Calculated surface energy, density of states near the Fermi level and work function of films that contain copper

Calculations with PBEsol in Quantum ESPRESSO supply the surface energy, density of states near the Fermi level and work function of 15 films that contain copper, and these values make up the table below.

```
crystal         crystal structure    film  surface energy (J/m²)  DOS within 0.2 eV of the Fermi level (states/eV per atom)  work function (eV)
ScCu(010)                    Cmcm   9.9 Å                    1.3                                                      0.908                3.55
Cu2GeSe4(101)               I-42m   4.8 Å                    0.4                                                      0.892                5.63
Co2NiCu(100)               I4/mmm   5.1 Å                    2.6                                                      1.504                4.83
NiCuSb2(10-10)              P-3m1  14.0 Å                    0.8                                                      0.404                4.53
CuAu3Sn4(100)                C2/m  10.8 Å                    1.0                                                      0.478                4.61
Al3CuAg(11-20)               P3m1   6.3 Å                    1.0                                                      0.261                4.55
Li2CuO2(010)                 Immm   5.5 Å                    0.7                                                      0.686                3.22
Ni3Cu4(100)                  C2/m  12.3 Å                    2.1                                                      0.941                4.78
LaCu2(11-20)               P6/mmm   8.5 Å                    1.3                                                      0.852                3.51
Co2CuPt(110)                 Pmmm   6.3 Å                    2.0                                                      1.145                5.25
NiCu(100)                    C2/m  16.2 Å                    2.0                                                      1.123                5.16
Co2NiCu2(001)                Immm  18.6 Å                    3.2                                                      1.142                4.39
FeCu(11-20)                  R-3m   7.4 Å                    2.3                                                      0.854                4.27
ZrCu2P2(0001)               P-3m1  18.3 Å                    0.8                                                      0.167                4.63
CuSe2(100)                   Pnnm  12.5 Å                    0.5                                                      0.463                5.02
```

A general tendency may be observed here: the higher the density of states near the Fermi level, the higher, as a rule, the surface energy. Consider, as a counterexample, Cu2GeSe4(101) and Al3CuAg(11-20). The density of states near the Fermi level is 0.892 states/eV per atom for Cu2GeSe4(101) and 0.261 states/eV per atom for Al3CuAg(11-20), whereas the surface energy is 0.4 J/m² and 1.0 J/m², so the surface energy of Cu2GeSe4(101) is lower despite its higher density of states near the Fermi level. The 3 crystals that contain cobalt have a mean surface energy of 2.6 J/m², the others one of 1.2 J/m². For Co2CuPt(110) and Co2NiCu2(001), the densities of states near the Fermi level are nearly equal (1.145 states/eV per atom, 1.142 states/eV per atom), whereas the surface energies, 2.0 J/m² and 3.2 J/m², differ markedly.